The table below lists band gap, formation energy, lattice parameter a and density for 8 crystals of space group P3m1 that contain lead, all calculated with WC in SIESTA.

```
crystal    band gap (eV)  formation energy (eV/atom)   a (Å)  density (g/cm³)
CdPbS2              1.04                     -0.5107  4.1612              5.5
HgPbS2              0.83                     -0.3895  4.2062              6.7
ZnPb3Se4            0.75                     -0.3680  4.1753              6.3
Pb3TeSeS            0.47                     -0.5382  4.3720              8.1
MgPb2Se2S           0.45                     -0.8658  4.1295              6.9
SiSnPb2             0.00                      0.3834  4.5696              6.8
Si2SnPb             0.00                      0.3250  4.3148              5.5
Ge2Pb5C3            0.00                      1.1237  3.7215              8.7
```

Sorting the table by lattice parameter a does not bring the densities into any clear order. Between Ge2Pb5C3, at 3.7215 Å, and SiSnPb2, at 4.5696 Å, lie all other lattice parameters a of the table.